## Calculated Young's modulus, elastic constant C11 and elastic constant C13 for a set of crystals that contain aluminium

The following table reports calculated values of the Young's modulus, elastic constant C11 and elastic constant C13 for 12 crystals that contain aluminium, obtained at the PET-OMAD-S+D3(BJ) level in UPET 0.3.1.

| crystal | structure | Young's modulus (GPa) | C11 (GPa) | C13 (GPa) |
|---|---|---|---|---|
| AlGa2As3 | P3m1 | 94.7 | 128 | 37.0 |
| Sc2AlGa2N5 | R3m | 381.6 | 457 | 101.0 |
| Al2AsP | R3m | 99.2 | 140 | 45.3 |
| Al2SeS | R3m | 59.8 | 104 | 12.3 |
| ScAl2GaN4 | R3m | 406.1 | 505 | 83.1 |
| AlIn2Sb3 | P3m1 | 57.9 | 82 | 27.8 |
| AlGa3B4P4N4 | P-6m2 | 139.6 | 438 | 13.3 |
| Al2GaSbAs2 | I-4m2 | 82.8 | 112 | 50.7 |
| Y2Sc2AlN5 | R3m | 331.1 | 373 | 94.2 |
| AlBAsN | R3m | 225.8 | 305 | 69.0 |
| AlGa4Sb5 | R3m | 68.2 | 95 | 29.8 |
| AlGa2N3 | P3m1 | 265.6 | 364 | 92.6 |

The data suggest that the elastic constant C13 is generally higher in crystals whose Young's modulus is higher. A counterexample is provided by AlGa3B4P4N4, whose Young's modulus is higher than that of Al2GaSbAs2 (139.6 GPa against 82.8 GPa) while its elastic constant C13 is lower (13.3 GPa against 50.7 GPa). The 3 crystals that contain scandium have a mean elastic constant C13 of 92.8 GPa, compared with 42.0 GPa for the remainder. Of the crystals in the table, Sc2AlGa2N5 has the highest elastic constant C13, at 101.0 GPa, while Al2SeS has the lowest, at 12.3 GPa.